Computed values: density, formation energy and mean nearest-neighbour distance of crystals of three elements

Below you will find 10 crystals of three elements. Their density, formation energy and mean nearest-neighbour distance were calculated with r2SCAN, and VASP was the program used. Keep in mind that the mean atomic mass needs no calculation of this kind, since the formula already fixes it.

```
crystal      structure  density (g/cm³)  mean atomic mass (u)  formation energy (eV/atom)  mean nearest-neighbour distance (Å)
ZnSiPb        P6_3/mmc            7.727                   100                       0.585                                 2.92
Au2PdSn        Heusler           14.284                   155                      −0.105                                 2.86
SiGe2Sb4        P2_1/m            4.725                    94                       0.345                                 2.67
Ta3WS8            Cmmm            6.871                    82                      −0.899                                 2.40
CoRu3Si8         Pm-3m            5.666                    49                      −0.286                                 2.32
Zr5HfN6          P-6m2            8.303                    60                      −1.951                                 2.28
LiZnN     half-Heusler            4.972                    29                      −0.433                                 2.11
CrMoN2           P-3m1            8.047                    44                      −0.486                                 2.07
ZrCrN2             P-6            6.563                    43                      −0.961                                 2.01
HfMoO5              Cm            5.932                    51                      −2.755                                 1.87
```

The largest mean nearest-neighbour distance belongs to ZnSiPb, at 2.92 Å. At the other end sits HfMoO5, whose mean nearest-neighbour distance of 1.87 Å is the smallest in the table. One trend stands out: when the mean nearest-neighbour distance is larger, the formation energy is in most cases higher too. Looking closely, Ta3WS8 and LiZnN do not fit the pattern. The mean nearest-neighbour distance is 2.40 Å for Ta3WS8 and 2.11 Å for LiZnN, while the formation energy is −0.899 eV/atom for Ta3WS8 and −0.433 eV/atom for LiZnN, so the formation energy of Ta3WS8 is lower. Two crystals, CoRu3Si8 and Zr5HfN6, have nearly equal mean nearest-neighbour distance (2.32 Å, 2.28 Å). Their formation energy, on the other hand, is clearly different: −0.286 eV/atom compared with −1.951 eV/atom.